### Films with (10-10) faces: calculated mean nearest-neighbour distance, work function and surface energy

The table lists 7 films with (10-10) faces with their mean nearest-neighbour distance, work function and surface energy, calculated with PBEsol in Quantum ESPRESSO.

| crystal | crystal structure | film | mean nearest-neighbour distance (Å) | work function (eV) | surface energy (J/m²) |
|---|---|---|---|---|---|
| Ru(10-10) | hcp | 9.3 Å | 2.5950 | 4.88 | 3.40 |
| VMoN2(10-10) | P-3m1 | 4.8 Å | 2.0078 | 4.70 | 2.34 |
| FeNi(10-10) | R-3m | 5.0 Å | 2.4139 | 4.68 | 2.66 |
| Tc(10-10) | hcp | 7.1 Å | 2.6383 | 4.63 | 2.95 |
| GaInN2(10-10) | R-3m | 5.4 Å | 1.9534 | 4.47 | 1.46 |
| MoN(10-10) | NiAs type | 10.0 Å | 2.1104 | 4.27 | 1.67 |
| Ta2NbC3(10-10) | P-3m1 | 10.9 Å | 2.1134 | 4.25 | 3.68 |

The surface energy and the mean nearest-neighbour distance tend to rise together: a higher surface energy usually means a larger mean nearest-neighbour distance. Ta2NbC3(10-10) and Tc(10-10) go against this tendency: Ta2NbC3(10-10) has the higher surface energy (3.68 J/m² against 2.95 J/m²), yet its mean nearest-neighbour distance, 2.1134 Å, is smaller than that of Tc(10-10), 2.6383 Å. A mean surface energy of 1.82 J/m² holds for the 3 crystals that contain nitrogen, against 3.17 J/m² for the rest. The surface energy ranges from 1.46 J/m² for GaInN2(10-10) to 3.68 J/m² for Ta2NbC3(10-10).